Tabulated electron affinity, minimum direct gap and ionisation energy of films that contain arsenic

Calculations with RPBE, carried out in GPAW 26.7.0, provide the electron affinity, minimum direct gap and ionisation energy of the 9 films that contain arsenic listed below. The calculations were performed on structures that had been relaxed beforehand with PBE.

| crystal | crystal structure | film | electron affinity (eV) | minimum direct gap (eV) | ionisation energy (eV) |
|---|---|---|---|---|---|
| Ge15As2N18(0001) | – | 8 Å, As at the surface | 4.318 | 0.97 | 5.207 |
| RbAsF6(11-20) | R-3 | 3.9 Å | 3.596 | 5.44 | 9.026 |
| AlIn2AsP2(11-20) | P3m1 | 4.2 Å | 3.279 | 2.13 | 5.343 |
| Cd2AsCl(11-20) | P3m1 | 6.7 Å | 4.006 | 1.11 | 5.116 |
| AlAs(110) | zinc blende | 22.3 Å | 4.070 | 1.63 | 5.115 |
| Al2Ga2AsP3(010) | Cm | 9.8 Å | 3.835 | 1.87 | 5.466 |
| Al3AsP2(100) | Pmn2_1 | 9.9 Å | 4.520 | 1.18 | 5.527 |
| GaInAs2(11-20) | P3m1 | 8.4 Å | 3.863 | 1.19 | 5.051 |
| InAs(10-10) | wurtzite | 15.1 Å | 4.205 | 0.47 | 4.675 |

A tendency is apparent: where the minimum direct gap is larger, the electron affinity is usually smaller. The tendency is not followed by Al3AsP2(100) and InAs(10-10). Here Al3AsP2(100) has the larger minimum direct gap, 1.18 eV compared with 0.47 eV, while its electron affinity of 4.520 eV is larger than the value of 4.205 eV for InAs(10-10). The minimum direct gap ranges from 0.47 eV for InAs(10-10) to 5.44 eV for RbAsF6(11-20).